# Gap between filled and empty levels and maximum atomic spin moment in a set of point defects in crystals that contain oxygen

Listed below are 18 point defects in crystals that contain oxygen together with their gap between filled and empty levels and maximum atomic spin moment, each obtained from a PW91 calculation in VASP 6.6.1. Note on method: the structures were relaxed with PBE ahead of, and independently of, the calculations reported here.

| crystal | crystal structure | defect | gap between filled and empty levels (eV) | max. spin moment of an atom (μB) |
|---|---|---|---|---|
| Li2TaNbO6 | R3 | Li vacancy (site 2 of 2), cell of 39 atoms | 0.00 | 0.07 |
| ZrHfSi2O8 | I-4 | Si vacancy (site 1 of 2), cell of 23 atoms | 0.38 | 0.59 |
| CaSO4 | F-43m | S vacancy, cell of 23 atoms | 2.11 | 1.21 |
| LaYNb2O8 | C2 | Nb vacancy (site 1 of 2), cell of 23 atoms | 0.00 | 0.81 |
| SiO2 | P6_322 | N-doped, cell of 36 atoms | 0.00 | 0.51 |
| LiSiNO | Pca2_1 | N vacancy, cell of 31 atoms | 0.52 | 0.16 |
| Ta3NbO10 | Amm2 | Ta vacancy (site 1 of 3), cell of 27 atoms | 0.00 | 0.82 |
| SnO2 | P4_2/nmc | F interstitial, cell of 25 atoms | 0.00 | 0.13 |
| TiZnO3 | R-3 | Bi-doped, cell of 40 atoms | 0.04 | 0.13 |
| Al4SiO8 | C2/m | 6.25% N | 0.40 | 0.45 |
| TaNbAl2N4O2 | P1 | 25% C | 0.59 | 0.33 |
| Si2GeO6 | C2 | Ga-doped, cell of 36 atoms | 0.04 | 0.15 |
| MgHfTa2O8 | C2 | Mg-on-Ta antisite (site 1 of 2), cell of 24 atoms | 0.00 | 0.57 |
| NaLiNb2O6 | R3 | Li interstitial, cell of 41 atoms | 0.10 | 0.38 |
| WMoO6 | P4mm | N-doped, cell of 32 atoms | 0.00 | 0.37 |
| InBO3 | R-3c | Hg-doped, cell of 40 atoms | 0.00 | 0.18 |
| CaRh2O4 | spinel | 12.5% F | 0.24 | 0.67 |
| Ga2CdO4 | spinel | Cd vacancy, cell of 27 atoms | 0.00 | 0.39 |

- At 1.21 μB, the maximum atomic spin moment of the S vacancy in CaSO4 exceeds that of every other entry, and at 0.07 μB, the maximum atomic spin moment of the Li vacancy in Li2TaNbO6 is below all the rest.
- Within this set, knowing the maximum atomic spin moment of a crystal says little about its gap between filled and empty levels.
- If the table is divided according to whether the crystals contain lithium, the 3 that do have a mean maximum atomic spin moment of 0.20 μB and the rest 0.49 μB.